We report the density of states near the Fermi level and work function of 16 films with (110) faces. Every value results from a calculation with PBE in VASP 6.6.1. We relax all crystal structures with PBEsol before these calculations.

```
crystal,crystal structure,film,DOS within 0.2 eV of the Fermi level (states/eV per atom),work function (eV)
InN(110),rock salt,21.4 Å,0.1,4.4
LaB6(110),Pm-3m,11.7 Å,0.2,5.0
AlIr(110),CsCl type,16.9 Å,0.2,5.0
InAu(110),–,"8 Å, Au at the surface",0.3,4.3
Li2GaPt(110),F-43m,4.2 Å,0.3,3.4
NiPdSi2(110),Pmc2_1,8.8 Å,0.4,4.7
MnPtAs(110),half-Heusler,10.5 Å,0.4,4.6
Al2Ni3Sn(110),–,"12 Å, Sn at the surface",0.5,4.2
AlCo(110),CsCl type,10.0 Å,0.6,4.9
MoSiGe(110),I4mm,6.9 Å,0.7,4.2
ScNbGa2(110),P4/mmm,4.1 Å,0.8,3.6
AlRu(110),CsCl type,8.4 Å,0.9,4.7
Ti2ZnPd(110),–,"9 Å, Pd at the surface",0.9,4.2
NiCu(110),P4/mmm,7.0 Å,1.1,4.8
IrRu(110),P4/mmm,5.7 Å,1.4,5.1
Hf2Au(110),I4/mmm,4.5 Å,1.6,3.9
```

In this set, the density of states near the Fermi level does not follow the work function in any evident way. Hf2Au(110) has the highest density of states near the Fermi level in the table (1.6 states/eV per atom), and InN(110) has the lowest density of states near the Fermi level (0.1 states/eV per atom).